Sheets that contain molybdenum: calculated minimum direct gap and effective hole mass

We report the minimum direct gap and effective hole mass of 6 sheets that contain molybdenum, calculated at the LDA level with GPAW 26.7.0. The calculations employ structures relaxed in advance with PBE+D3(BJ).

| crystal | form | minimum direct gap (eV) | hole mass (mₑ) |
|---|---|---|---|
| Mo2TeSeS2 | 2 layers | 0.651 | 1.4 |
| Mo2Se3S | 3 layers | 1.102 | 1.0 |
| W2MoSe2S4 | 2 layers | 1.385 | 0.9 |
| WMoS4 | 3 layers | 1.543 | 0.7 |
| MoSe2 | single layer | 1.529 | 0.7 |
| WMo2Se2S4 | single layer | 1.715 | 0.6 |

A larger effective hole mass is, for the most part, accompanied by a smaller minimum direct gap.